# Calculated minimum direct gap, mean nearest-neighbour distance and formation energy of crystals that contain sulfur

Calculations with PBEsol in VASP give the minimum direct gap, mean nearest-neighbour distance and formation energy of the 8 crystals that contain sulfur listed below. The mean atomic mass in the table follows from the formula alone and needs no calculation.

| crystal | structure | minimum direct gap (eV) | mean atomic mass (u) | mean nearest-neighbour distance (Å) | formation energy (eV/atom) |
|---|---|---|---|---|---|
| Rb2Ni3S4 | Fmmm | 0.878 | 53 | 2.44 | -0.772 |
| BiSbS3 | Cc | 0.941 | 85 | 2.56 | -0.256 |
| Mg3Zn2S5 | Immm | 1.274 | 36 | 2.53 | -1.101 |
| CdPbS2 | Cm | 1.365 | 96 | 2.76 | -0.532 |
| AlAgSeS | Cc | 1.423 | 61 | 2.35 | -0.664 |
| Hf2Se3S | C2 | 1.930 | 104 | 2.45 | -0.996 |
| Ba5SeS4 | C2/m | 2.072 | 89 | 3.17 | -2.130 |
| LaLuS3 | Pnma | 2.089 | 82 | 2.66 | -2.155 |

Of all entries, BiSbS3 shows the highest formation energy and LaLuS3 the lowest formation energy. The formation energy and the minimum direct gap tend to move in opposite directions: a higher formation energy usually comes with a smaller minimum direct gap. Compare CdPbS2 with Rb2Ni3S4: a higher formation energy for CdPbS2 (-0.532 eV/atom against -0.772 eV/atom) comes with a larger minimum direct gap (1.365 eV against 0.878 eV).